### Calculated minimum direct gaps of crystals that contain yttrium

The minimum direct gaps of 9 crystals that contain yttrium have been calculated with WC, using Quantum ESPRESSO 7.5. The results are collected in the following table. Before the values were calculated, the structures were relaxed with PBEsol. The mean atomic mass in the table is not a result of the calculations but follows from the formula.

\begin{tabular}{lrr}
\hline
crystal & minimum direct gap (eV) & mean atomic mass (u) \\
\hline
Y2ScInO6 (R3) & 3.939 & 43.36 \\
YGaO3 (P3m1) & 1.403 & 41.33 \\
YScInN3 (Imm2) & 1.462 & 48.45 \\
Ba2YInSe5 (Cmc2\_1) & 1.038 & 97.03 \\
LaYMgO4 (I4mm) & 2.805 & 45.16 \\
YGa4BN6 (P3m1) & 1.731 & 38.55 \\
Y2Sc2Al3N7 (Cm) & 1.420 & 31.91 \\
LaYO3 (P3m1) & 4.338 & 55.16 \\
LuYO3 (P3m1) & 4.427 & 62.37 \\
\hline
\end{tabular}

For LuYO3 a minimum direct gap of 4.427 eV was obtained, the largest in the set, and for Ba2YInSe5 one of 1.038 eV, the smallest. The values show no evident connection between the minimum direct gap and the mean atomic mass. The 5 crystals that contain oxygen have a mean minimum direct gap of 3.382 eV. For the others, the mean is 1.413 eV.